The band gap, lattice parameter a and density of 7 crystals of space group P-4m2 that contain phosphorus are tabulated below. I obtained them from calculations with rev-vdW-DF2, carried out in CP2K 2026.2. Mean atomic mass is fixed by the formula, so it is not a result of these calculations.

```json
[
  {"crystal": "Al2SbP", "band gap (eV)": 0.652, "mean atomic mass (u)": 51.67, "a (Å)": 4.14, "density (g/cm³)": 3.4},
  {"crystal": "Al2Ga2As3P", "band gap (eV)": 0.959, "mean atomic mass (u)": 56.14, "a (Å)": 4.02, "density (g/cm³)": 4.1},
  {"crystal": "AlInP2", "band gap (eV)": 1.512, "mean atomic mass (u)": 50.94, "a (Å)": 4.04, "density (g/cm³)": 3.6},
  {"crystal": "Ga2AsP", "band gap (eV)": 0.660, "mean atomic mass (u)": 61.34, "a (Å)": 3.98, "density (g/cm³)": 4.6},
  {"crystal": "In2AsP", "band gap (eV)": 0.000, "mean atomic mass (u)": 83.88, "a (Å)": 4.29, "density (g/cm³)": 5.0},
  {"crystal": "GaInP2", "band gap (eV)": 0.611, "mean atomic mass (u)": 61.62, "a (Å)": 4.04, "density (g/cm³)": 4.4},
  {"crystal": "GaAlP2", "band gap (eV)": 1.622, "mean atomic mass (u)": 39.66, "a (Å)": 3.89, "density (g/cm³)": 3.2}
]
```

In2AsP has the highest density in the table, at 5.0 g/cm³, and GaAlP2 the lowest density, at 3.2 g/cm³. Sorting the table by density puts most crystals in a similar order by mean atomic mass, so a higher density usually means a higher mean atomic mass. One exception is AlInP2: its density is higher than that of Al2SbP (3.6 g/cm³ against 3.4 g/cm³), yet its mean atomic mass is lower (50.94 u against 51.67 u). Al2SbP is the less dense of the two even though its atoms are heavier. The reason is its volume per atom, which is 25.1 Å³ for Al2SbP and 23.3 Å³ for AlInP2. The 4 crystals that contain aluminium have a mean density of 3.6 g/cm³. For the others the mean is 4.7 g/cm³.